The table below lists the defect formation energy and density of states near the Fermi level of 12 point defects in crystals that contain carbon, calculated with r2SCAN in VASP.

```
crystal	crystal structure	defect	defect formation energy (eV)	DOS within 0.4 eV of the Fermi level (states/eV per atom)
Si3GeSn2C4	R3m	Kr interstitial, cell of 31 atoms	6.8	0.11
MoSiC2	P3m1	Si vacancy (site 2 of 2), cell of 31 atoms	6.4	0.42
Hf2Ta3NbC6	Pm	Hf vacancy (site 2 of 2), cell of 23 atoms	6.3	0.24
Ge2PbC3	P3m1	Cu interstitial, cell of 25 atoms	3.7	0.20
Zr2Ti2CN3	R3m	N vacancy (next to 3 Ti and 3 Zr), cell of 31 atoms	3.2	0.34
Zr5Al2C3	R-3m	C vacancy (site 1 of 2), cell of 29 atoms	2.9	0.38
Si4GeC3	Amm2	Cu interstitial, cell of 33 atoms	2.8	0.13
ZrNbCN	R3m	C-on-N antisite, cell of 28 atoms	1.4	0.30
TiTaNb2C4	P4mm	C vacancy (next to 5 Nb and 1 Ti), cell of 31 atoms	0.7	0.32
V3Al2WC2	P3m1	V-on-Al antisite (next to 6 Al, 3 V and 3 W), cell of 32 atoms	0.7	0.56
Si2GeSnC2	P3m1	Ge vacancy (site 1 of 2), cell of 47 atoms	0.1	0.09
TaNb2SiC4	P3m1	Ta-on-Si antisite, cell of 32 atoms	-0.5	0.37
```

The defect formation energy does not follow the density of states near the Fermi level in any clear way here. On average, the density of states near the Fermi level is 0.13 states/eV per atom for the 4 crystals that contain germanium. For the remaining crystals it is 0.37 states/eV per atom. With 0.56 states/eV per atom, the density of states near the Fermi level of the V-on-Al antisite in V3Al2WC2 is the highest in this table. The density of states near the Fermi level of the Ge vacancy in Si2GeSnC2, 0.09 states/eV per atom, is the lowest.